Calculated change in volume per atom and distance to the site's neighbours, point defects in crystals that contain antimony

Below are change in volume per atom and distance to the site's neighbours for 15 point defects in crystals that contain antimony. All numbers come from our own MACE-MPA-0 calculations in MACE.

| crystal | crystal structure | defect | change in volume (%) | mean distance to neighbours (Å) |
|---|---|---|---|---|
| AlInSbAs | Pmm2 | 25% Cd | 2.820 | 2.7222 |
| AlIn2Sb3 | I-4m2 | Pb-doped, cell of 30 atoms | 2.186 | 2.9986 |
| Ga3SbAs2 | P3m1 | 5.56% Sn | 1.363 | 2.7450 |
| GaBSb2 | P3m1 | 11.1% Pb | 1.343 | 2.8360 |
| Ba2ZnSb2 | Ibam | Cd-doped, cell of 30 atoms | 1.033 | 2.9185 |
| La4Sb3 | I-43d | 16.7% Pb | 1.014 | 3.3959 |
| Ni9Sn2Sb | P4/mmm | Pt-doped, cell of 48 atoms | 0.972 | 2.6897 |
| Na3SbSeS3 | R3m | Sn-doped, cell of 32 atoms | 0.948 | 2.4617 |
| FeMoSbP | Pm | 12.5% W | 0.032 | 2.6999 |
| Al2In3Sb3As2 | R3m | 11.1% Sn | −0.114 | 2.7744 |
| Ga4InSb5 | Cm | 12.5% Zn | −0.304 | 2.6643 |
| ZrCoSb | half-Heusler | Te-doped, cell of 24 atoms | −0.376 | 2.6211 |
| AlIn4Sb5 | Cm | Si-doped, cell of 30 atoms | −1.498 | 2.6405 |
| AlGa4Sb5 | Cm | P-doped, cell of 30 atoms | −2.462 | 2.4270 |
| SrCuSb | P6_3/mmc | S-doped, cell of 24 atoms | −2.470 | 2.5604 |

- The change in volume per atom and the distance to the site's neighbours tend to rise together here: a larger change in volume per atom usually comes with a larger distance to the site's neighbours.
- AlInSbAs with 25% Cd and La4Sb3 with 16.7% Pb do not fit the tendency. With the larger change in volume per atom (2.820 % against 1.014 %), AlInSbAs with 25% Cd still has the smaller distance to the site's neighbours (2.7222 Å against 3.3959 Å).
- For the distance to the site's neighbours, La4Sb3 with 16.7% Pb leads the table with 3.3959 Å, and P-doped AlGa4Sb5 comes last with 2.4270 Å.